# Effective electron mass and lattice parameter a for crystals of space group P3m1 that contain sulfur

For 12 crystals of space group P3m1 that contain sulfur I ran rev-vdW-DF2 calculations in VASP. The table gives the resulting effective electron mass and lattice parameter a. The mean atomic mass is not computed. I derived it from the formula.

| crystal | mean atomic mass (u) | electron mass (mₑ) | a (Å) |
|---|---|---|---|
| Ga3InS4 | 56.5 | 0.17 | 3.6679 |
| ZrSnSeS3 | 64.2 | 0.55 | 3.6991 |
| Ga3In5S8 | 65.0 | 0.15 | 3.7780 |
| Sn2SeS3 | 68.8 | 0.34 | 3.7313 |
| ZrSn2Se3S3 | 73.5 | 0.48 | 3.7443 |
| Ga3InSe3S | 74.1 | 0.11 | 3.8044 |
| Ga7InSe7S | 74.2 | 0.10 | 3.7972 |
| Zr2HfSe3S3 | 77.1 | 0.52 | 3.6987 |
| HfSnSeS3 | 78.7 | 0.43 | 3.6798 |
| Hf4SeS7 | 84.8 | 0.60 | 3.6300 |
| Sn3Se5S | 87.0 | 0.28 | 3.8359 |
| WMoTe2SeS | 107.7 | 0.51 | 3.3828 |

Of all entries, Hf4SeS7 has the largest effective electron mass (0.60 mₑ) and Ga7InSe7S the smallest (0.10 mₑ). The lattice parameter a and the effective electron mass tend to move in opposite directions here. ZrSn2Se3S3 and Ga3InS4 go against this. ZrSn2Se3S3 has the larger lattice parameter a (3.7443 Å against 3.6679 Å), yet its effective electron mass is larger: 0.48 mₑ against 0.17 mₑ. Ga3InS4 and HfSnSeS3 have nearly the same lattice parameter a, 3.6679 Å and 3.6798 Å, but clearly different effective electron masses: 0.17 mₑ and 0.43 mₑ.